Films that contain oxygen and their electron affinity and minimum direct gap

The table below lists the electron affinity and minimum direct gap of 7 films that contain oxygen, all calculated at the PBE0 level with the unnamed code. The crystal structures had previously been relaxed with PBE.

| crystal | crystal structure | film | electron affinity (eV) | minimum direct gap (eV) |
|---|---|---|---|---|
| Mg2CdO3(10-10) | P-3m1 | 10.8 Å | 3.1 | 1.460 |
| ZrTi3O8(100) | Cmmm | 9.9 Å | 5.1 | 3.733 |
| MgGeO3(001) | C2/m | 22.9 Å | 4.0 | 3.792 |
| V2Cd2O7(110) | C2/m | 5.5 Å | 3.9 | 4.919 |
| Sr2TiSnO6(100) | I4/m | 11.3 Å | 2.7 | 4.974 |
| MgTiO3(11-20) | R-3 | 10.2 Å | 3.0 | 5.268 |
| ScPO4(100) | I-4 | 5.7 Å | 2.0 | 7.338 |

The electron affinity and the minimum direct gap broadly move in opposite directions: where the one is larger, the other is usually smaller. Compare MgGeO3(001) with Mg2CdO3(10-10): the electron affinity is larger for MgGeO3(001) (4.0 eV, against 3.1 eV), whereas the minimum direct gap is larger (3.792 eV, against 1.460 eV). The extremes of electron affinity are found in ZrTi3O8(100) (5.1 eV) and ScPO4(100) (2.0 eV).